For 8 point defects in crystals that contain magnesium, maximum gap near the Fermi level and maximum atomic spin moment were calculated with PBE+D3(BJ) in SIESTA and are tabulated below. The underlying crystal structures were obtained by relaxation with PBEsol.

```
crystal,crystal structure,defect,max. gap near the Fermi level (eV),max. spin moment of an atom (μB)
MgZnGe2O6,R3,"Au-doped, cell of 40 atoms",1.1,0.488
MgAlGaO4,Imma,"Mg vacancy, cell of 27 atoms",3.3,0.455
MgCdS2,R3m,"As-doped, cell of 28 atoms",1.5,0.488
Mg3B2O6,Pnnm,25% Hg,2.3,0.304
Mg4ZnO5,C2/m,25% Li,4.0,0.325
Mg3Zn5O8,Pm,"N-doped, cell of 32 atoms",1.3,0.465
MgZnO2,R-3m,"F interstitial, cell of 29 atoms",1.5,0.666
MgGeN2,P3m1,"Mg vacancy, cell of 35 atoms",0.2,0.561
```

Maximum atomic spin moment and maximum gap near the Fermi level tend to move in opposite directions across the table. Counter to this, the maximum gap near the Fermi level of the F interstitial in MgZnO2 (1.5 eV) is larger than that of Au-doped MgZnGe2O6 (1.1 eV), although the F interstitial in MgZnO2 has the larger maximum atomic spin moment (0.666 μB against 0.488 μB).